I ran LDA calculations in PySCF 2.15.1 for 9 crystals that contain tin, and the table collects their Fermi velocity and density of states near the Fermi level. All structures come from an earlier relaxation with PBEsol. I took the mean atomic mass straight from the formula, not from the calculations.

<table>
<tr><th>crystal</th><th>structure</th><th>mean Fermi velocity (×10⁵ m/s)</th><th>DOS within 0.2 eV of the Fermi level (states/eV per atom)</th><th>mean atomic mass (u)</th></tr>
<tr><td>CuAuPdSn</td><td>P3m1</td><td>7.5</td><td>0.44</td><td>121</td></tr>
<tr><td>LuNi2Sn</td><td>Heusler</td><td>4.0</td><td>0.65</td><td>103</td></tr>
<tr><td>SnAs</td><td>rock salt</td><td>15.2</td><td>0.31</td><td>97</td></tr>
<tr><td>TiNi2Sn</td><td>Heusler</td><td>3.1</td><td>0.66</td><td>71</td></tr>
<tr><td>ScNi2Sn</td><td>Heusler</td><td>3.7</td><td>0.65</td><td>70</td></tr>
<tr><td>Ca2GaSn</td><td>Amm2</td><td>4.3</td><td>0.32</td><td>67</td></tr>
<tr><td>SnC</td><td>WC type</td><td>8.6</td><td>0.45</td><td>65</td></tr>
<tr><td>Si2Sn</td><td>I4/mmm</td><td>12.6</td><td>0.45</td><td>58</td></tr>
<tr><td>SnGeSiC</td><td>Pmm2</td><td>8.8</td><td>0.25</td><td>58</td></tr>
</table>

Crystals with a higher Fermi velocity mostly have a lower density of states near the Fermi level, though not in every case. One case against the trend: for Si2Sn the Fermi velocity is 12.6 ×10⁵ m/s and the density of states near the Fermi level is 0.45 states/eV per atom, for Ca2GaSn the Fermi velocity is 4.3 ×10⁵ m/s and the density of states near the Fermi level is 0.32 states/eV per atom. The higher Fermi velocity here comes with the higher density of states near the Fermi level. Fermi velocity ranges from 3.1 ×10⁵ m/s for TiNi2Sn up to 15.2 ×10⁵ m/s for SnAs.